Effective electron mass, band gap and effective hole mass across crystals of three elements, calculated values

The effective electron mass, band gap and effective hole mass of 17 crystals of three elements are tabulated below. I obtained them from calculations with GLLB-SC, carried out in GPAW. The crystal structures were relaxed beforehand with HSE06.

| crystal | electron mass (mₑ) | band gap (eV) | hole mass (mₑ) |
|---|---|---|---|
| MgCdS2 (P3m1) | 0.24 | 3.63 | 0.6 |
| B4SbP3 (I-42m) | 0.31 | 1.46 | 0.3 |
| MgSiO3 (R-3) | 0.45 | 10.02 | 2.5 |
| VInO4 (I4_1/a) | 1.25 | 3.33 | 2.0 |
| ZnGeO3 (R-3) | 0.28 | 4.55 | 2.3 |
| CdSiSb2 (I-42d) | 0.04 | 0.61 | 0.1 |
| ScCuS2 (R-3m) | 0.73 | 2.87 | 0.6 |
| GaInP2 (P3m1) | 0.19 | 1.16 | 0.3 |
| ZnGeP2 (P-4m2) | 0.18 | 0.63 | 0.2 |
| GaCuTe2 (I-42d) | 0.07 | 0.95 | 0.2 |
| Si3GeC2 (Cmc2_1) | 0.32 | 1.98 | 0.7 |
| GaAgO2 (R-3m) | 0.35 | 1.60 | 0.9 |
| TaNbO5 (Cm) | 0.95 | 5.38 | 1.4 |
| CdSiP2 (I-42d) | 0.36 | 2.37 | 0.3 |
| Si3Sn3N8 (Imm2) | 0.26 | 3.17 | 0.9 |
| CdSiAs2 (I-42d) | 0.07 | 1.32 | 0.2 |
| MgGeSb2 (I-42d) | 0.07 | 0.90 | 0.1 |

Effective hole mass and effective electron mass broadly move together. Most crystals with a larger effective hole mass also have a larger effective electron mass. One exception is ZnGeO3: its effective hole mass is larger than that of ScCuS2 (2.3 mₑ against 0.6 mₑ), yet its effective electron mass is smaller (0.28 mₑ against 0.73 mₑ).